# Computed maximum zone-centre phonon frequency without LO shift and volume per atom for a set of crystals of space group Cmmm

The maximum zone-centre phonon frequency without LO shift and volume per atom in this table belong to 10 crystals of space group Cmmm and result from calculations with PBEsol in GPAW 26.7.0. The column with the mean atomic mass follows from the formula and does not depend on the calculations.

| crystal | max. phonon at Γ, no LO shift (cm⁻¹) | volume per atom (Å³) | mean atomic mass (u) |
|---|---|---|---|
| TaW | 199.8 | 16.521 | 182 |
| HfSi | 319.3 | 17.088 | 103 |
| WSiGe | 403.2 | 14.174 | 95 |
| Ta2O5 | 849.2 | 13.839 | 63 |
| CaHgF4 | 430.1 | 16.276 | 53 |
| HfTiO4 | 800.3 | 11.456 | 48 |
| Na3BiO4 | 554.5 | 13.044 | 43 |
| Al7Ru | 371.9 | 15.098 | 36 |
| ZrTiO4 | 784.3 | 11.499 | 34 |
| HfSi3O8 | 912.5 | 9.084 | 33 |

The maximum zone-centre phonon frequency without LO shift is highest for HfSi3O8, at 912.5 cm⁻¹, and lowest for TaW, at 199.8 cm⁻¹. You can see a tendency for the maximum zone-centre phonon frequency without LO shift to be lower where the volume per atom is larger. Ta2O5 and ZrTiO4 go against the tendency. The volume per atom of Ta2O5 is larger (13.839 Å³, compared with 11.499 Å³), and still its maximum zone-centre phonon frequency without LO shift is higher: 849.2 cm⁻¹ compared with 784.3 cm⁻¹.